**Density of states near the Fermi level, density and formation energy of crystals that contain gold**

Below are the density of states near the Fermi level, density and formation energy of 13 crystals that contain gold. The values are results of PBEsol calculations carried out with GPAW.

| crystal | structure | DOS within 0.2 eV of the Fermi level (states/eV per atom) | density (g/cm³) | formation energy (eV/atom) |
|---|---|---|---|---|
| In2Ag2Au3Bi3 | C2/m | 0.43 | 11.7 | 0.0106 |
| TlAuBi2 | P4/mmm | 0.52 | 13.0 | 0.1030 |
| HfAu | CsCl type | 1.20 | 16.4 | -0.4674 |
| AuW | CsCl type | 1.24 | 19.3 | 0.7725 |
| CoAu2Sn | P-6m2 | 1.26 | 12.3 | 0.3244 |
| Cu2Ag3AuSn2 | Pm | 0.27 | 10.8 | -0.0111 |
| Mg4AuAs3 | P-6m2 | 0.30 | 5.0 | -0.2657 |
| SrAu5 | P6/mmm | 0.33 | 14.1 | -0.4371 |
| Cd4AuRh | I422 | 0.22 | 10.5 | -0.1338 |
| BeAu | CsCl type | 0.23 | 13.5 | -0.1843 |
| NiCu2AuSn2 | I4mm | 0.34 | 10.6 | -0.1208 |
| Rb2GaAuBr6 | Fm-3m | 0.17 | 5.1 | -1.1359 |
| In2AuBiSe2 | I-4m2 | 0.16 | 7.2 | -0.1105 |

CoAu2Sn has the highest density of states near the Fermi level (1.26 states/eV per atom) and In2AuBiSe2 the lowest (0.16 states/eV per atom). For most crystals in the table, a higher density of states near the Fermi level corresponds to a higher density. NiCu2AuSn2 has a higher density of states near the Fermi level than BeAu (0.34 states/eV per atom against 0.23 states/eV per atom), but its density is lower (10.6 g/cm³ against 13.5 g/cm³). CoAu2Sn and SrAu5 also deviate from the trend: CoAu2Sn has the higher density of states near the Fermi level (1.26 states/eV per atom against 0.33 states/eV per atom), but its density is lower (12.3 g/cm³ against 14.1 g/cm³).